For this report I calculated the change in volume per atom, distance to the site's neighbours and substitution energy of 6 cadmium-doped crystals, using PBEsol in VASP, and the results are gathered in the table below.

```
crystal,crystal structure,defect,change in volume (%),mean distance to neighbours (Å),substitution energy (eV)
Al6CoCu2Ag,P3m1,"Cd-doped, cell of 30 atoms",2.9,2.76,1.76
CuI,wurtzite,"Cd-doped, cell of 36 atoms",2.8,2.96,0.94
GaN,wurtzite,"Cd-doped, cell of 36 atoms",2.0,2.17,3.88
AlGaIn2Sb3As,Amm2,"Cd-doped, cell of 32 atoms",0.7,2.74,0.34
In2SbP,R3m,"Cd-doped, cell of 28 atoms",-0.7,2.68,0.40
Ga4SiPb,R3m,"Cd-doped, cell of 24 atoms",-1.7,2.95,-0.07
```

Crystals whose change in volume per atom is larger mostly turn out to have a higher substitution energy as well. Cd-doped Al6CoCu2Ag and Cd-doped GaN are a case where the tendency fails, since Cd-doped Al6CoCu2Ag has the larger change in volume per atom (2.9 % compared with 2.0 %) but a substitution energy that is lower (1.76 eV compared with 3.88 eV). The substitution energy ranges from -0.07 eV for Cd-doped Ga4SiPb up to 3.88 eV for Cd-doped GaN.

The defects are neutral, and their energies are given for atoms exchanged with the pure elements.